### Point defects in crystals that contain nitrogen: maximum gap near the Fermi level and distance to the site's neighbours

Using GPAW 26.7.0 with PBEsol, we obtained the maximum gap near the Fermi level and distance to the site's neighbours of 9 point defects in crystals that contain nitrogen, listed in the table below.

| crystal | crystal structure | defect | max. gap near the Fermi level (eV) | mean distance to neighbours (Å) |
|---|---|---|---|---|
| AlN | wurtzite | 5.56% Zn | 3.69 | 2.001 |
| Ge3N4 | P6_3/m | Si-doped, cell of 28 atoms | 2.18 | 1.756 |
| Si3Ge3N8 | Cc | C-doped, cell of 28 atoms | 2.13 | 1.863 |
| AlBN2 | P-4m2 | 12.5% O, −1% biaxial strain in the (001) plane | 1.73 | 1.911 |
| Ge2SiN4 | Pm | Sb-doped, cell of 28 atoms | 1.46 | 2.034 |
| KTiCuN2 | P-4m2 | 25% Sr | 0.88 | 2.776 |
| B3PN2 | Cm | S-doped, cell of 36 atoms | 0.59 | 1.889 |
| ZnGeN2 | R-3m | In-doped, cell of 28 atoms | 0.57 | 2.246 |
| Ca3BiN | Pm-3m | 25% Sn | 0.21 | 3.409 |

In most pairs of crystals, the one with the larger maximum gap near the Fermi level has the smaller distance to the site's neighbours. AlN with 5.56% Zn and C-doped Si3Ge3N8 go against this tendency. AlN with 5.56% Zn has the larger maximum gap near the Fermi level (3.69 eV against 2.13 eV), yet its distance to the site's neighbours, 2.001 Å, is larger than that of C-doped Si3Ge3N8, 1.863 Å. Another exception appears for Sb-doped Ge2SiN4 and S-doped B3PN2. The maximum gap near the Fermi level of Sb-doped Ge2SiN4 is larger (1.46 eV against 0.59 eV), while its distance to the site's neighbours of 2.034 Å is larger than the 1.889 Å of S-doped B3PN2. Ca3BiN with 25% Sn reaches the largest distance to the site's neighbours in the table (3.409 Å), while Si-doped Ge3N4 has the smallest (1.756 Å).